Below you will find 13 films with (100) faces that contain arsenic, each with its mean nearest-neighbour distance, electron affinity and minimum direct gap. These numbers were calculated, not measured: the method is r2SCAN, and the program is VASP 6.6.1.

```
crystal          crystal structure    film  mean nearest-neighbour distance (Å)  electron affinity (eV)  minimum direct gap (eV)
Ga3Sb2As(100)                I-4m2   4.2 Å                                 2.51                   4.009                     1.00
In2AsN(100)                 Pmn2_1   3.9 Å                                 2.19                   3.530                     1.88
Al2GaSb2As(100)               Imm2  10.7 Å                                 2.52                   4.200                     1.31
AlGa4As5(100)                 Imm2   6.0 Å                                 2.44                   4.788                     0.81
AlIn2As3(100)                I-4m2   8.4 Å                                 2.54                   3.883                     1.42
Al5As3P2(100)                I-4m2   7.9 Å                                 2.37                   4.194                     2.00
Ga5As3P2(100)                 Imm2   3.9 Å                                 2.33                   3.592                     2.01
In5Sb2As3(100)               I-4m2   4.4 Å                                 2.66                   3.740                     1.19
GaAlAs2(100)                Pmn2_1   4.0 Å                                 2.39                   3.615                     2.13
Al2GaSbAs2(100)              I-4m2   8.4 Å                                 2.48                   4.037                     1.33
Ga2InAs2P(100)                Imm2   6.1 Å                                 2.41                   4.655                     1.15
In3As2P(100)                  Imm2   6.4 Å                                 2.58                   4.429                     1.21
AlGa2Sb2As(100)               Imm2   6.4 Å                                 2.56                   4.729                     0.60
```

Crystals with a larger minimum direct gap mostly have a smaller electron affinity. Here is one case that does not fit: the minimum direct gap is 2.00 eV for Al5As3P2(100) and 1.19 eV for In5Sb2As3(100), while the electron affinity is 4.194 eV for Al5As3P2(100) and 3.740 eV for In5Sb2As3(100), so Al5As3P2(100) has the larger electron affinity of the two.